Crystals that contain tantalum: shear modulus, bulk modulus, mean nearest-neighbour distance and formation energy

Below are 17 crystals that contain tantalum. Their shear modulus, bulk modulus, mean nearest-neighbour distance and formation energy come from calculations with PET-OMat-S in UPET.

```
crystal         structure  shear modulus (GPa)  bulk modulus (GPa)  mean nearest-neighbour distance (Å)  formation energy (eV/atom)
TaNbSb2As2             Cm                67.34                 105                                 2.74                      -0.278
TaInPt       half-Heusler                55.82                 156                                 2.71                      -0.380
Ta2Al3               P4/m                77.92                 141                                 2.70                      -0.246
TaSe4              P4/mcc                30.33                  48                                 2.63                      -0.516
TaCu5                C2/m                43.06                 147                                 2.55                       0.108
TaNbP2                 P1               111.84                 198                                 2.54                      -0.954
ZrTi2TaSi4             Pm                96.90                 155                                 2.52                      -0.726
Ta5P6            P6_3/mcm                61.39                 103                                 2.51                      -0.548
TaNb2P3              P2/m                66.12                 163                                 2.50                      -0.549
Ta5SiB2            I4/mcm               174.00                 244                                 2.38                      -0.669
TaCoNiSi2           I-4m2                85.04                 199                                 2.35                      -0.489
Ta6AlSiC4           P-6m2               137.52                 232                                 2.29                      -0.592
Ta3Nb3P2N4             P1               125.46                 246                                 2.28                      -0.773
Ti3Ta3Si2C4          P3m1               126.95                 210                                 2.24                      -0.764
TaNb3N4                C2               218.13                 325                                 2.23                      -1.163
HfTaVC3             P-3m1               185.39                 269                                 2.19                      -0.685
TaNb5C5                Cm               145.61                 235                                 2.16                      -0.607
```

- Of all the crystals, TaCu5 has the highest formation energy (0.108 eV/atom). TaNb3N4 has the lowest formation energy (-1.163 eV/atom).
- In most cases, a higher formation energy goes with a lower shear modulus. There may be exceptions.
- Compare Ta5SiB2 with TaNbP2. The formation energy is higher for Ta5SiB2 (-0.669 eV/atom) than for TaNbP2 (-0.954 eV/atom). But the shear modulus of Ta5SiB2 (174.00 GPa) is higher than that of TaNbP2 (111.84 GPa).